### Calculated surface energy, ionisation energy and band gap for films that contain lithium

This data set lists the surface energy, ionisation energy and band gap of 6 films that contain lithium, all calculated with PBEsol in ABINIT 10.8.3.

```
crystal        crystal structure    film  surface energy (J/m²)  ionisation energy (eV)  band gap (eV)
LiBr(10-10)             wurtzite  14.3 Å                   0.19                    7.08           4.85
Li2Se(111)          antifluorite  10.3 Å                   0.33                    4.61           3.17
Li4PCl(11-20)               R-3m   4.2 Å                   0.41                    3.88           1.66
LiAgSe(100)                 P2_1   8.2 Å                   0.45                    5.09           1.62
Li2O(111)           antifluorite  10.6 Å                   0.61                    3.97           3.06
Li3P(10-10)             P6_3/mmc   7.3 Å                   1.37                    3.77           0.49
```

There is a tendency, with some exceptions, for the ionisation energy to be lower in crystals where the surface energy is higher. LiAgSe(100) and Li2Se(111) go against this tendency. The surface energy of LiAgSe(100) (0.45 J/m²) is higher than that of Li2Se(111) (0.33 J/m²), yet its ionisation energy (5.09 eV) is higher than the ionisation energy of Li2Se(111) (4.61 eV). The highest ionisation energy in the table belongs to LiBr(10-10), at 7.08 eV. The lowest belongs to Li3P(10-10), at 3.77 eV.